## Density of states near the Fermi level and net spin moment per atom across crystals that contain potassium

We calculate the density of states near the Fermi level and net spin moment per atom of 6 crystals that contain potassium with vdW-DF-C09, using SIESTA, and collect the results below. A prior PBEsol relaxation fixes the structures used here. Calculations like these leave open whether every listed crystal can be made, and some exist only on paper.

| crystal | structure | DOS within 0.2 eV of the Fermi level (states/eV per atom) | net moment per atom (μB) |
|---|---|---|---|
| RbKMn2O3 | R-3m | 0.5 | 1.1 |
| RbKCr2O3 | R-3m | 0.8 | 1.0 |
| KLaTaFeO6 | F-43m | 0.2 | 0.5 |
| RbKCo2O3 | R-3m | 0.5 | 0.4 |
| KLaHfFeO6 | F-43m | 0.3 | 0.2 |
| KCoSe2 | C2/c | 0.9 | 0.0 |

We see no clear trend linking the net spin moment per atom to the density of states near the Fermi level in these data.